## Crystals of space group C222, with calculated formation energy, band gap and mean nearest-neighbour distance

Listed below are 13 crystals of space group C222 with their formation energy, band gap and mean nearest-neighbour distance, as calculated with LDA in GPAW 26.7.0.

| crystal | formation energy (eV/atom) | band gap (eV) | mean nearest-neighbour distance (Å) |
|---|---|---|---|
| Nb8C3N3 | −1.003 | 0.000 | 2.13 |
| Ta4Al11Pt | −0.372 | 0.000 | 2.66 |
| HfTi3Si8 | −0.631 | 0.000 | 2.52 |
| W2MoSi6 | −0.427 | 0.000 | 2.54 |
| Ta4Al11Ni | −0.305 | 0.000 | 2.62 |
| Sr3LaSi8 | −0.523 | 0.000 | 2.57 |
| AlGa5Sb4As2 | −0.177 | 0.234 | 2.54 |
| Zn5CdTe6 | −0.267 | 0.417 | 2.64 |
| Al3Ga3Sb4As2 | −0.203 | 0.557 | 2.54 |
| Ti2GeO6 | −2.724 | 3.838 | 1.76 |
| TiSi2O6 | −3.074 | 4.330 | 1.64 |
| HfSi2O6 | −3.156 | 4.786 | 1.65 |
| Si2CO6 | −2.350 | 5.793 | 1.47 |

Crystals with a larger mean nearest-neighbour distance tended to have a higher formation energy as well. Not every crystal followed this tendency. Ta4Al11Pt, with a mean nearest-neighbour distance of 2.66 Å, had a larger mean nearest-neighbour distance than AlGa5Sb4As2 (2.54 Å), yet its formation energy of −0.372 eV/atom was lower than the −0.177 eV/atom of AlGa5Sb4As2. The mean nearest-neighbour distance ranged from 1.47 Å for Si2CO6 to 2.66 Å for Ta4Al11Pt.